Computed values of minimum optical phonon frequency and density across crystals that contain tellurium

The following table contains 20 crystals that contain tellurium. For each, the minimum optical phonon frequency and density were computed with PBEsol in VASP 6.6.1.

```
crystal	min. optical phonon at Γ (cm⁻¹)	density (g/cm³)
Zn3HgTe4 (P3m1)	22.85	6.37
WGeTe8 (P422)	-35.75	6.88
Li3SbTe4 (Pm-3m)	-28.67	5.32
HgPb3Te3Se (Amm2)	24.94	8.38
CaAl2Te4 (P-42m)	45.35	3.99
CdSnTe2 (P4/mmm)	28.31	6.99
Ba2SrTeO6 (R-3)	38.32	6.19
CuGeAsTe (R3m)	44.79	5.80
GaInTe2 (P4/mmm)	35.37	6.75
Ga2Cu2TeS3 (C2)	68.65	5.04
Ba3TeO2 (I4/mmm)	-141.65	5.20
HgSnTeS (P4/mmm)	-95.71	7.73
MgZnCd2Te4 (Pm)	29.35	5.29
FeTeS (Pmn2_1)	126.05	7.19
InCdBiTe (R3m)	23.44	6.47
Ba2CaTeO6 (I4/m)	26.57	6.08
Sb2Te3 (I4_1md)	-47.34	6.18
KLiTe2 (P6_3/mmc)	-37.94	3.67
CdPbTe2 (Pmn2_1)	23.35	7.69
In2Te5 (I4/m)	39.38	6.20
```

Of the crystals in the table, FeTeS has the highest minimum optical phonon frequency at 126.05 cm⁻¹, and Ba3TeO2 the lowest at −141.65 cm⁻¹. In this table, the density shows no clear dependence on the minimum optical phonon frequency.

Negative entries in the phonon frequency table represent imaginary frequencies. Their presence means the structure is not stable in the form considered.